Calculations with rVV10 in the unnamed code supplied the change in volume per atom and distance to the site's neighbours shown here for 12 point defects in crystals that contain antimony.

\begin{tabular}{lrrrr}
\hline
crystal & crystal structure & defect & change in volume (\%) & mean distance to neighbours (Å) \\
\hline
Sb2AsS2 & C2/m & C-doped, cell of 30 atoms & -1.8 & 2.11 \\
Bi5SbTe3Se3 & P3m1 & 6.67\% Co & -2.6 & 2.62 \\
GeSb4Te7 & P-3m1 & P-doped, cell of 48 atoms & -1.5 & 2.71 \\
GeSb2S4 & R3m & Si-doped, cell of 28 atoms & -1.3 & 2.72 \\
Ge3Sb2Se6 & R3m & 25\% Si & -3.1 & 2.78 \\
GeSb2Se4 & R3m & 14.3\% In & 0.4 & 2.80 \\
GeSb2Te2Se2 & R3m & 12.5\% As & -0.8 & 2.82 \\
GeBi2Sb2Te7 & P3m1 & In-doped, cell of 36 atoms & -0.2 & 3.12 \\
GeSb2Te4 & R3m & In-doped, cell of 28 atoms & -0.7 & 3.13 \\
GeBiSb3Te7 & P3m1 & Sn-doped, cell of 48 atoms & 0.7 & 3.16 \\
GeSb2Te2S2 & R3m & 12.5\% Cl & -0.7 & 3.18 \\
SbTe & P-3m1 & Sn-doped, cell of 48 atoms & -0.3 & 3.19 \\
\hline
\end{tabular}

Sorting by distance to the site's neighbours shows a tendency: the larger the distance to the site's neighbours, the larger the change in volume per atom, with some departures. GeSb2Te2S2 with 12.5% Cl and GeSb2Se4 with 14.3% In run against this tendency: GeSb2Te2S2 with 12.5% Cl has the larger distance to the site's neighbours of the two (3.18 Å against 2.80 Å), yet its change in volume per atom is smaller (−0.7 % against 0.4 %). Also against the trend: Ge3Sb2Se6 with 25% Si has a larger distance to the site's neighbours than C-doped Sb2AsS2 (2.78 Å vs. 2.11 Å) but a smaller change in volume per atom (−3.1 % vs. −1.8 %). Crystals that contain tellurium, 8 in all, reach a mean distance to the site's neighbours of 2.99 Å. The remaining ones come to 2.60 Å. Close in distance to the site's neighbours, at 2.78 Å and 2.80 Å, the crystals Ge3Sb2Se6 with 25% Si and GeSb2Se4 with 14.3% In still differ markedly in change in volume per atom, with −3.1 % and 0.4 %. Sn-doped SbTe has the largest distance to the site's neighbours in the table, at 3.19 Å, and C-doped Sb2AsS2 the smallest, at 2.11 Å.